What follows is a table of 10 crystals of space group P4mm. The volume per atom, minimum optical phonon frequency and maximum zone-centre phonon frequency without LO shift in it were calculated at the PBE level with VASP.

```
crystal	volume per atom (Å³)	min. optical phonon at Γ (cm⁻¹)	max. phonon at Γ, no LO shift (cm⁻¹)
Hf3TiCN3	11.466	105.14	602.66
CaTiO3	12.751	139.30	715.61
TaAlCoNi	13.046	135.33	324.60
Al3NiRhIr	13.147	99.97	397.29
SrTi2SnO6	13.407	-55.33	837.06
Sr2ZrHfO6	14.409	43.73	754.85
NaZr2BiO6	14.723	-52.81	758.47
Mg2ZnCdSe4	21.350	-70.36	232.28
Ca2Li2SbAs	30.376	-148.72	346.61
K2Na2PBr	31.676	45.52	239.13
```

The largest volume per atom in the table belongs to K2Na2PBr (31.676 Å³). The smallest belongs to Hf3TiCN3 (11.466 Å³). There is a general tendency for the volume per atom to be smaller when the minimum optical phonon frequency is higher, but it is a tendency, not a strict rule. K2Na2PBr and SrTi2SnO6 go against the trend. The minimum optical phonon frequency is higher for K2Na2PBr (45.52 cm⁻¹ versus -55.33 cm⁻¹), but the volume per atom of K2Na2PBr (31.676 Å³) is larger than that of SrTi2SnO6 (13.407 Å³). The 3 crystals that contain titanium have a mean volume per atom of 12.541 Å³, and the rest have a mean of 19.818 Å³. In the phonon table, a negative frequency is how an imaginary frequency is reported. An imaginary mode tells you that the structure is not stable in this form. Whether every one of these crystals can be made is a separate question that these calculations do not answer. Some exist only on paper.